## On the minimum direct gaps of crystals of space group P-3m1

In the table that follows, 16 crystals of space group P-3m1 are listed together with their minimum direct gaps, as calculated with PBE in GPAW 26.7.0. Prior to these calculations, the structures had been relaxed with PBEsol. The mean atomic mass given in the table is not a result of the calculations but follows directly from the formula.

```
crystal      mean atomic mass (u)  minimum direct gap (eV)
ScAl2N3                     23.49                    2.164
Li2ScRhO4                   28.22                    1.383
MgBe2As2                    38.43                    2.346
Rb2LiRhF6                   39.48                    2.288
Sc2InN3                     41.13                    2.123
MoTe2O9                     41.26                    0.675
K2PtF6                      43.03                    2.612
Y2O3                        45.16                    4.696
Cs2TiF6                     47.52                    5.095
AlIn2N3                     49.77                    1.239
Hf2SnO6                     63.52                    3.190
BaAg2S2                     83.44                    0.931
BaCd2P2                     84.82                    0.864
Rb4TiPtBr12                 85.76                    1.367
SrCd2As2                    92.46                    0.290
KTlBr2                     100.82                    3.173
```

The values of the mean atomic mass are scattered without apparent order when they are set against the minimum direct gap. The minimum direct gap ranges from 0.290 eV for SrCd2As2 to 5.095 eV for Cs2TiF6.

Whether each of these crystals can actually be made is not established by such calculations. Some are known only as computed structures.